# Fermi velocity and formation energy of crystals that contain antimony

Below are the Fermi velocity and formation energy of 15 crystals that contain antimony, all computed with AM05 using SIESTA.

```
crystal      structure  mean Fermi velocity (×10⁵ m/s)  formation energy (eV/atom)
BiSb         rock salt                           6.914                      0.0340
GaBSbAs           P3m1                           8.184                      0.2151
SnPbSbCl          Amm2                           7.053                     −0.2696
GeSnSbCl          Amm2                           6.306                     −0.1558
SnSb         rock salt                          13.850                     −0.0133
BiSb       zinc blende                           5.271                      0.2832
CdSnSbCl          Amm2                           7.565                     −0.2517
AuSbAsCl           R3m                           4.953                      0.0277
AlSb         NiAs type                           8.568                      0.0292
AuSbAsI            R3m                           5.916                      0.1012
TiFeSb    half-Heusler                           1.809                     −0.3300
InCu2Sb          P-6m2                          10.308                      0.0681
InAgSb2           C2/m                          10.268                      0.1381
SbTe3              R3m                           7.737                      0.0474
Cd2SbCl           R-3m                           7.062                     −0.2366
```

BiSb (zinc blende) has the highest formation energy in the table, 0.2832 eV/atom, and TiFeSb the lowest formation energy, −0.3300 eV/atom. There is no clear link between formation energy and Fermi velocity here. The 5 crystals that contain chlorine have a mean formation energy of −0.1772 eV/atom, the others one of 0.0573 eV/atom.